## Minimum direct gap and surface energy calculated for films with (11-20) faces

For 7 films with (11-20) faces we have calculated the minimum direct gap and surface energy with PBEsol, using the unnamed plane-wave code, and the results are collected in the following table.

```
crystal          crystal structure    film  minimum direct gap (eV)  surface energy (J/m²)
InCuO2(11-20)                 P3m1   3.4 Å                     0.99                   0.55
Zn4CdS5(11-20)                 R3m   5.8 Å                     2.23                   0.51
ZnInAsSe(11-20)                R3m   4.2 Å                     1.85                   0.38
KBrO3(11-20)                   R3m  14.8 Å                     3.88                   0.16
CaRu2O6(11-20)               P-31m   5.2 Å                     0.25                   0.79
In5As3P2(11-20)                R3m   6.4 Å                     0.75                   0.63
CaCu2S2(11-20)               P-3m1  11.5 Å                     1.21                   0.68
```

Of all the crystals in the table, CaRu2O6(11-20) has the highest surface energy, 0.79 J/m², and KBrO3(11-20) the lowest, 0.16 J/m². Crystals with a larger minimum direct gap tend to have a lower surface energy, though the rule is not without exceptions. One departure from the rule is found in Zn4CdS5(11-20), whose minimum direct gap of 2.23 eV is larger than the 1.85 eV of ZnInAsSe(11-20), while its surface energy of 0.51 J/m² is higher than the 0.38 J/m² of ZnInAsSe(11-20).